The table below lists density and mean nearest-neighbour distance for 14 crystals of space group C2/m that contain copper. All values were calculated with PBE in Quantum ESPRESSO.

\begin{tabular}{lrr}
\hline
crystal & density (g/cm³) & mean nearest-neighbour distance (Å) \\
\hline
Cu7AgO4 & 6.2 & 1.88 \\
Cu7AuO4 & 7.1 & 1.88 \\
NaCu7O4 & 5.3 & 1.88 \\
ScAlCu2O4 & 4.7 & 1.90 \\
InCu7O4 & 5.9 & 1.91 \\
CuAgO2 & 6.5 & 1.94 \\
LaYCu2O4 & 5.1 & 1.96 \\
CoCu & 8.9 & 2.45 \\
CoCu2 & 8.8 & 2.46 \\
Ni2Cu3 & 9.0 & 2.51 \\
NiCu4 & 8.9 & 2.52 \\
NiCu6 & 8.9 & 2.53 \\
NiCu5 & 8.9 & 2.53 \\
Cu2Pt & 13.5 & 2.60 \\
\hline
\end{tabular}

As a general tendency, the mean nearest-neighbour distance is larger in crystals whose density is higher. For Cu7AuO4 and LaYCu2O4 the pattern is reversed: Cu7AuO4 leads in density (7.1 g/cm³ against 5.1 g/cm³), yet its mean nearest-neighbour distance is smaller (1.88 Å against 1.96 Å).